This table lists the longitudinal speed of sound and elastic constant C44 of 13 crystals that contain bromine, calculated with PBEsol in VASP.

```
crystal	longitudinal speed of sound (km/s)	C44 (GPa)
K2IBrO6 (R3m)	3.37	16.34
ScV2BrN2 (P-6m2)	6.80	31.98
CsZnBr3 (P6_3/mmc)	2.26	2.74
CsNaGeBr6 (F-43m)	2.38	3.57
Cs2CdPbBr6 (Fm-3m)	2.81	6.19
LiBr (zinc blende)	3.15	9.16
CsCdBr3 (cubic perovskite)	3.13	10.99
CsHgBr3 (cubic perovskite)	2.75	7.90
RbGe2AsBr2 (P-6m2)	3.50	23.34
RbCdBr3 (cubic perovskite)	3.22	9.37
CsAuBr3 (I4/mmm)	2.14	4.39
Cs2NaYBr6 (Fm-3m)	2.73	6.83
Ca3AsBr3 (Pm-3m)	4.43	17.48
```

- At 6.80 km/s, the longitudinal speed of sound of ScV2BrN2 is the highest longitudinal speed of sound here. The lowest longitudinal speed of sound is that of CsAuBr3, at 2.14 km/s.
- Crystals with a higher elastic constant C44 tend to have a higher longitudinal speed of sound as well.
- CsCdBr3 doesn't follow this tendency: its elastic constant C44 is higher than that of LiBr (10.99 GPa against 9.16 GPa), yet its longitudinal speed of sound is lower (3.13 km/s against 3.15 km/s).
- On average, the longitudinal speed of sound is 2.60 km/s for the 7 crystals that contain caesium and 4.08 km/s for the rest.